This table contains minimum optical phonon frequency, Poisson's ratio and Young's modulus of 8 crystals of four elements, computed at the PBEsol level with the unnamed plane-wave code.

```
crystal      structure  min. optical phonon at Γ (cm⁻¹)  Poisson's ratio  Young's modulus (GPa)
GaAgSnS4           I-4                               57           0.2824                     44
ZnAg2SiSe4         I-4                               21           0.3708                     48
LiAl2AgS4          I-4                               65           0.3338                     59
Sc3Al3Ga2Ru      P-62m                              135           0.2361                    168
Al3CoNiRu         P3m1                              190           0.2816                    255
B3SbAsP             Cm                              146           0.1580                    277
ZrHfTi2N4         Pmm2                              152           0.2633                    392
TiVMo2N4          P3m1                              147           0.2260                    568
```

Of the listed crystals, Al3CoNiRu has the highest minimum optical phonon frequency, at 190 cm⁻¹, and ZnAg2SiSe4 the lowest, at 21 cm⁻¹. In general, the Young's modulus is higher where the minimum optical phonon frequency is higher. Not all crystals follow this pattern. For Al3CoNiRu, the minimum optical phonon frequency is 190 cm⁻¹ and thus higher than the 147 cm⁻¹ of TiVMo2N4, while the Young's modulus of Al3CoNiRu (255 GPa) is lower than that of TiVMo2N4 (568 GPa). Among the listed crystals, 3 contain silver. Their mean minimum optical phonon frequency is 48 cm⁻¹, compared with 154 cm⁻¹ for the rest.